This table covers 9 crystals of space group R-3m that contain tin. Their density, density of states near the Fermi level and volume per atom come from PBEsol calculations run in SIESTA.

| crystal | density (g/cm³) | DOS within 0.2 eV of the Fermi level (states/eV per atom) | volume per atom (Å³) |
|---|---|---|---|
| Ni3Cu3Sn2 | 9.45 | 0.4 | 13.270 |
| CuAgSn | 8.40 | 0.3 | 19.115 |
| HfSnSe4 | 6.99 | 0.4 | 24.267 |
| Li4InAuSn2 | 6.86 | 0.3 | 17.451 |
| ZnSnTe2 | 6.70 | 0.3 | 27.216 |
| Li4InAgSn2 | 5.71 | 0.3 | 17.738 |
| Li4InCuSn2 | 5.42 | 0.3 | 16.972 |
| Ge2Sn3 | 5.42 | 0.2 | 30.715 |
| SiSn | 4.48 | 0.2 | 27.189 |

The density ranges from 4.48 g/cm³ for SiSn to 9.45 g/cm³ for Ni3Cu3Sn2. Where the density of states near the Fermi level is higher, the density is usually higher too.

Compare HfSnSe4 with CuAgSn: the density of states near the Fermi level is 0.4 states/eV per atom against 0.3 states/eV per atom, while the density is 6.99 g/cm³ against 8.40 g/cm³, so HfSnSe4 has the lower density despite the higher density of states near the Fermi level. In the series Li4InCuSn2 5.42 g/cm³, Li4InAgSn2 5.71 g/cm³, Li4InAuSn2 6.86 g/cm³, one element moves down a group, and the density rises at each step. The 3 crystals that contain copper have a mean density of 7.76 g/cm³, the others one of 6.03 g/cm³.